Crystals of three elements compared by mean nearest-neighbour distance, band gap, Young's modulus and effective hole mass

The table lists 18 crystals of three elements with their mean nearest-neighbour distance, band gap, Young's modulus and effective hole mass. We calculate all values with PBE in CP2K.

\begin{tabular}{lrrrrr}
\hline
crystal & structure & mean nearest-neighbour distance (Å) & band gap (eV) & Young's modulus (GPa) & hole mass (mₑ) \\
\hline
LaAlO3 & R-3c & 2.04 & 3.96 & 284 & 1.669 \\
ScInO3 & R3c & 2.09 & 2.58 & 176 & 1.802 \\
VGaC2 & R3m & 1.92 & 0.50 & 170 & 0.943 \\
HfSn3C4 & P-43m & 2.19 & 1.95 & 168 & 0.734 \\
LuNiP & half-Heusler & 2.54 & 0.53 & 127 & 0.211 \\
Al4AsP3 & P-43m & 2.40 & 1.40 & 116 & 0.312 \\
LiGaS2 & R-3m & 2.53 & 1.18 & 94 & 0.596 \\
Al4Sb3As & P-43m & 2.60 & 0.70 & 80 & 0.167 \\
SrPbF4 & R-3m & 2.56 & 4.56 & 72 & 4.814 \\
KYS2 & R-3m & 2.88 & 2.36 & 71 & 0.565 \\
SrCaH4 & P4/mmm & 2.43 & 0.40 & 68 & 0.307 \\
SrCaH4 & P4/nmm & 2.44 & 0.59 & 67 & 0.308 \\
Ba3Sc2S6 & I4/mmm & 2.67 & 1.16 & 61 & 0.621 \\
Na3LiH4 & Pm-3m & 2.35 & 3.60 & 53 & 1.030 \\
Li2BrCl & P4/mmm & 2.67 & 5.36 & 48 & 1.188 \\
KSnF3 & cubic perovskite & 2.57 & 1.87 & 37 & 0.252 \\
K4SnS4 & P-43m & 2.81 & 1.64 & 19 & 5.858 \\
KTlBr2 & P-3m1 & 3.37 & 3.19 & 17 & 1.202 \\
\hline
\end{tabular}

The table shows a trend. The Young's modulus is usually lower in crystals whose mean nearest-neighbour distance is larger. An exception is Al4Sb3As against Na3LiH4: Al4Sb3As has the larger mean nearest-neighbour distance of the two (2.60 Å against 2.35 Å), yet its Young's modulus of 80 GPa is higher than that of Na3LiH4 (53 GPa). Group the crystals. Those that contain potassium (4 of them) average 36 GPa in Young's modulus. The remaining ones average 113 GPa.